# Distance to the site's neighbours and density of states near the Fermi level in point defects in crystals that contain platinum, calculated values

The distance to the site's neighbours and density of states near the Fermi level shown for these 8 point defects in crystals that contain platinum come from PBEsol calculations run in the unnamed plane-wave code.

```
crystal	crystal structure	defect	mean distance to neighbours (Å)	DOS within 0.4 eV of the Fermi level (states/eV per atom)
In2Pt	antifluorite	Co-doped, cell of 24 atoms	2.6535	0.444
Cu3Pt	Cu3Au type	Ni-doped, cell of 32 atoms	2.5375	0.556
PtSi	Pnma	25% Sn	2.7781	0.259
TiPtTe2Se2	–	Cl-doped, sheet, cell of 24 atoms	2.5669	0.523
GaPt5P	P4/mmm	Ag-doped, cell of 28 atoms	2.8206	0.360
Ni3Pt	Cmmm	16.7% Cu	2.5604	1.414
PdPtGe	Pm	Bi-doped, cell of 27 atoms	2.7796	0.209
ZnAgPt2	P4/mmm	Li-doped, cell of 32 atoms	2.7124	0.448
```

Ni3Pt with 16.7% Cu has the highest density of states near the Fermi level in the table (1.414 states/eV per atom). The lowest belongs to Bi-doped PdPtGe (0.209 states/eV per atom). Crystals with a higher density of states near the Fermi level tend to have a smaller distance to the site's neighbours, though not in every case. Ag-doped GaPt5P has a higher density of states near the Fermi level than PtSi with 25% Sn (0.360 states/eV per atom against 0.259 states/eV per atom). Its distance to the site's neighbours, at 2.8206 Å, is nevertheless larger than the 2.7781 Å of PtSi with 25% Sn.